### Crystals that contain carbon: mean nearest-neighbour distance and density

The table lists the mean nearest-neighbour distance and density of 18 crystals that contain carbon, calculated with MACE-MPA-0 in MACE 0.3.16. The column for mean atomic mass is taken from the formula of each crystal rather than calculated.

<table>
<tr><th>crystal</th><th>mean atomic mass (u)</th><th>mean nearest-neighbour distance (Å)</th><th>density (g/cm³)</th></tr>
<tr><td>W2C (Pnnm)</td><td>126.56</td><td>2.13</td><td>16.6</td></tr>
<tr><td>Ta2WCN2 (Amm2)</td><td>97.63</td><td>2.20</td><td>15.2</td></tr>
<tr><td>Ta3WC4 (C2/c)</td><td>96.84</td><td>2.19</td><td>14.6</td></tr>
<tr><td>Hf2CrCN2 (I4/mmm)</td><td>74.83</td><td>2.17</td><td>11.5</td></tr>
<tr><td>HfTiC2 (P4/mmm)</td><td>62.59</td><td>2.26</td><td>9.0</td></tr>
<tr><td>ZrTaSiC (R3m)</td><td>78.07</td><td>2.36</td><td>8.6</td></tr>
<tr><td>TiW3Si2C6 (P31m)</td><td>60.64</td><td>1.92</td><td>8.4</td></tr>
<tr><td>HfTi2CN2 (I4/mmm)</td><td>52.37</td><td>2.15</td><td>8.2</td></tr>
<tr><td>TiHgCO (P3m1)</td><td>69.12</td><td>1.95</td><td>7.6</td></tr>
<tr><td>TiNb3SiC3 (P3m1)</td><td>48.84</td><td>2.25</td><td>6.5</td></tr>
<tr><td>Sb2CS (P6_3/mmc)</td><td>71.90</td><td>2.60</td><td>6.2</td></tr>
<tr><td>PbCO3 (Pnma)</td><td>53.44</td><td>1.57</td><td>6.2</td></tr>
<tr><td>TiCrCN (Pmmm)</td><td>31.47</td><td>2.03</td><td>5.8</td></tr>
<tr><td>PbC3O8 (Cmmm)</td><td>30.94</td><td>1.60</td><td>4.9</td></tr>
<tr><td>Ti6CrAlC4 (P-6m2)</td><td>34.52</td><td>2.23</td><td>4.6</td></tr>
<tr><td>Si5SnC6 (Cm)</td><td>27.60</td><td>1.91</td><td>4.0</td></tr>
<tr><td>SrC2 (I4/mmm)</td><td>37.21</td><td>1.76</td><td>3.3</td></tr>
<tr><td>Ca6As2TeC (P4/mmm)</td><td>52.99</td><td>2.92</td><td>2.8</td></tr>
</table>

- Sorting by density roughly sorts by mean atomic mass too: a higher density mostly goes with a higher mean atomic mass.
- TiCrCN goes against this tendency. Its density is higher than that of Ca6As2TeC (5.8 g/cm³ against 2.8 g/cm³), yet its mean atomic mass is lower (31.47 u against 52.99 u).
- Although the atoms of Ca6As2TeC are heavier on average than those of TiCrCN, they take up more room: 31.6 Å³ against 8.9 Å³ per atom. Density is mean atomic mass over volume per atom, so the larger volume makes Ca6As2TeC the less dense crystal.
- The same happens for HfTi2CN2 compared with Sb2CS. With 8.2 g/cm³ against 6.2 g/cm³, HfTi2CN2 has the higher density of the two, while its mean atomic mass (52.37 u) is lower than that of Sb2CS (71.90 u).
- The lower density of Sb2CS comes from the space its atoms occupy. Its volume per atom is 19.1 Å³, compared with 10.6 Å³ for HfTi2CN2, and this outweighs its heavier atoms.
- The 4 crystals that contain tungsten have a mean density of 13.7 g/cm³, the others one of 6.4 g/cm³.
- The highest density in the table belongs to W2C (16.6 g/cm³), the lowest to Ca6As2TeC (2.8 g/cm³).